For 20 crystals of the NiAs type, c-axis Drude plasma energy, minimum optical phonon frequency and lattice parameter c were calculated with PBEsol, using VASP. The results are tabulated below.

| crystal | c-axis Drude plasma energy (eV) | min. optical phonon at Γ (cm⁻¹) | c (Å) |
|---|---|---|---|
| TiAs | 4.154 | 189.8 | 6.08 |
| RhSn | 4.157 | 146.9 | 5.69 |
| VSe | 4.965 | 143.2 | 5.75 |
| CoAs | 5.168 | 137.8 | 4.95 |
| NiSb | 5.966 | 133.3 | 5.08 |
| ScTe | 3.731 | 119.8 | 6.95 |
| CoTe | 5.043 | 106.5 | 5.20 |
| IrSn | 5.088 | 105.0 | 5.59 |
| RhBi | 5.519 | 102.6 | 5.63 |
| NiTe | 6.705 | 102.0 | 5.19 |
| NiSe | 6.298 | 101.7 | 5.10 |
| PdBi | 6.527 | 91.8 | 5.62 |
| PdSe | 6.159 | 87.6 | 5.64 |
| CdAu | 7.067 | 83.1 | 5.40 |
| LiAu | 8.433 | 81.5 | 5.33 |
| PtSn | 5.728 | 77.0 | 5.44 |
| PtPb | 5.322 | 73.7 | 5.47 |
| AuSn | 6.916 | 53.6 | 5.54 |
| PtSb | 6.273 | 53.2 | 5.46 |
| PtGe | 6.499 | 52.4 | 5.36 |

A higher minimum optical phonon frequency generally goes with a lower c-axis Drude plasma energy, though not in every case. An exception: NiTe has a higher minimum optical phonon frequency than PtPb (102.0 cm⁻¹, 73.7 cm⁻¹), while its c-axis Drude plasma energy of 6.705 eV is higher than the 5.322 eV of PtPb. Likewise, CdAu does not follow the tendency when set against PtSb. Its minimum optical phonon frequency is higher (83.1 cm⁻¹ compared with 53.2 cm⁻¹), and still its c-axis Drude plasma energy is higher (7.067 eV compared with 6.273 eV).